**Crystals of two elements: minimum direct gaps**

For 9 crystals of two elements, I calculated the minimum direct gaps with LDA in VASP 6.6.1. The results are in the table below. All structures had first been relaxed with PBE, and the calculations were made on those. The column for mean atomic mass requires no calculation, since it follows from the formula.

\begin{tabular}{lrrr}
\hline
crystal & structure & minimum direct gap (eV) & mean atomic mass (u) \\
\hline
BaF2 & Pnma & 6.57 & 58.44 \\
La2O3 & Ia-3 & 3.48 & 65.16 \\
HfO2 & fluorite & 3.56 & 70.16 \\
GeSe2 & I-42d & 1.50 & 76.86 \\
AlH3 & Pnnm & 3.00 & 7.50 \\
ZnSe & P6\_3mc & 0.94 & 72.18 \\
Si3N4 & Fd-3m & 3.25 & 20.04 \\
AgCl & rock salt & 2.67 & 71.66 \\
ZnTe & P6\_3mc & 0.88 & 96.49 \\
\hline
\end{tabular}

The minimum direct gap and the mean atomic mass tend to move in opposite directions: crystals with a larger minimum direct gap mostly show a lower mean atomic mass. For HfO2 and AlH3 the tendency is reversed. The minimum direct gap is 3.56 eV for HfO2 and 3.00 eV for AlH3, while the mean atomic mass is 70.16 u and 7.50 u, so that the mean atomic mass of HfO2 is higher despite its larger minimum direct gap. The largest minimum direct gap belongs to BaF2 (6.57 eV), and the smallest minimum direct gap to ZnTe (0.88 eV).